Calculations with PET-OMat-S in UPET 0.3.1 give the shear modulus, elastic constant C13 and mean nearest-neighbour distance of 10 crystals that contain zirconium, collected in the table.

```
crystal     structure  shear modulus (GPa)  C13 (GPa)  mean nearest-neighbour distance (Å)
ZrWSe8           P422                 35.3         13                               2.5811
ZrVC2           P-6m2                 63.1         85                               2.1373
Zr2FeRuSe2        R3m                 72.0         67                               2.5450
ZrTiTa2Co8       P3m1                 84.3        109                               2.4905
Zr5TaSi2C4      P-3m1                106.8        113                               2.3794
ZrTiRuN3         P3m1                108.3        204                               2.1349
Zr2Ta3CrN6       P3m1                138.7        203                               2.2081
ZrTi5N6         P-3m1                149.6        180                               2.1460
Zr2Nb3N5        P-6m2                167.6        140                               2.2578
ZrWC2          P4/mmm                169.9        112                               2.2447
```

A higher shear modulus mostly goes with a higher elastic constant C13. Compared with ZrTiRuN3, ZrWC2 has a higher shear modulus, 169.9 GPa against 108.3 GPa, and nevertheless a lower elastic constant C13, 112 GPa against 204 GPa. Likewise, Zr2Nb3N5 combines a higher shear modulus than Zr2Ta3CrN6 (167.6 GPa vs. 138.7 GPa) with a lower elastic constant C13 (140 GPa vs. 203 GPa). The calculations leave open whether every crystal listed can be made. A number of them have not been realised outside computation.